Using VASP 6.6.1 with r2SCAN+D3(BJ), the energy above the bulk and minimum direct gap were calculated for 19 single layers, and the table below gives the values.

| crystal | energy above the bulk (J/m²) | minimum direct gap (eV) |
|---|---|---|
| Sn2TeSe2S | 0.28 | 0.360 |
| Hf3Te2Se3S | 0.32 | 0.482 |
| ZrPt2Te3Se3 | 0.40 | 0.652 |
| GeSnSe4 | 0.31 | 0.692 |
| InSbTe2S | 0.35 | 0.950 |
| CdSnS2 | 0.32 | 1.073 |
| NbReMoS6 | 0.44 | 1.380 |
| In4Te2SeS | 0.25 | 1.410 |
| Mo3TeSe5 | 0.43 | 1.499 |
| W2TeSe3 | 0.44 | 1.548 |
| Mo2Se3S | 0.44 | 1.618 |
| W3Se2S4 | 0.46 | 1.885 |
| HfSn2S6 | 0.29 | 1.909 |
| AlTe | 0.22 | 2.260 |
| Ga4In2Se3S3 | 0.26 | 2.472 |
| SiH | 0.16 | 2.724 |
| ZnCdH4O4 | 0.61 | 2.848 |
| ScCl3 | 0.18 | 4.354 |
| SnF4 | 0.47 | 5.106 |

Within this set, the energy above the bulk and the minimum direct gap do not follow each other in any clear way. With 0.61 J/m², ZnCdH4O4 shows the highest energy above the bulk of the set, whereas SiH, at 0.16 J/m², shows the lowest energy above the bulk.